For 14 point defects in crystals that contain tantalum, the density of states near the Fermi level and defect formation energy were determined by calculation. The method was PBE and the code was GPAW 26.7.0.

\begin{tabular}{lrrrr}
\hline
crystal & crystal structure & defect & DOS within 0.4 eV of the Fermi level (states/eV per atom) & defect formation energy (eV) \\
\hline
ZrTaB2 & R-3m & Zr-on-Ta antisite, cell of 28 atoms & 0.371 & 0.69 \\
ScTaRu2Si2 & Pmn2\_1 & Ru-on-Ta antisite, cell of 24 atoms & 0.569 & 0.73 \\
TaC & P3m1 & C vacancy (site 1 of 5), cell of 29 atoms & 0.458 & 1.44 \\
TaSi3C4 & P3m1 & C interstitial, cell of 33 atoms & 0.195 & 1.92 \\
TaNbAl6 & P4/mmm & Al vacancy (next to 8 Al, 2 Nb and 2 Ta), cell of 31 atoms & 0.322 & 2.57 \\
Sr2TiTaO6 & P4/mmm & Sr vacancy, cell of 29 atoms & 0.138 & 2.59 \\
TaW3Si8 & C2/m & Si vacancy (site 2 of 4), cell of 35 atoms & 0.304 & 2.70 \\
Ta6CN2 & P-31m & Ta vacancy, cell of 26 atoms & 0.376 & 3.37 \\
TaNb2N3 & P-6m2 & Ta vacancy, cell of 23 atoms & 0.282 & 3.67 \\
Ta3Si5Ge & C2 & Si-on-Ta antisite (10-fold site), cell of 27 atoms & 0.325 & 3.98 \\
ZrTa5C6 & P-3m1 & C interstitial, cell of 37 atoms & 0.304 & 4.49 \\
TaNb3C4 & Pm-3m & Ta vacancy, cell of 31 atoms & 0.339 & 4.73 \\
HfTa4C5 & Immm & Ta vacancy (site 2 of 2), cell of 29 atoms & 0.272 & 4.74 \\
Ta2Nb2C3 & R3m & Nb vacancy (6-fold site), cell of 27 atoms & 0.408 & 4.91 \\
\hline
\end{tabular}

Comparison of the density of states near the Fermi level with the defect formation energy reveals no consistent trend across these crystals. Across the table, the density of states near the Fermi level spans from 0.138 states/eV per atom in the Sr vacancy in Sr2TiTaO6 up to 0.569 states/eV per atom in the Ru-on-Ta antisite in ScTaRu2Si2. Comparing the Zr-on-Ta antisite in ZrTaB2 with the Ta vacancy in Ta6CN2, the density of states near the Fermi level is almost unchanged (0.371 states/eV per atom and 0.376 states/eV per atom), yet the defect formation energy separates them clearly, with 0.69 eV and 3.37 eV.

All defects are treated as neutral, and their energies refer to atoms exchanged with the pure elements.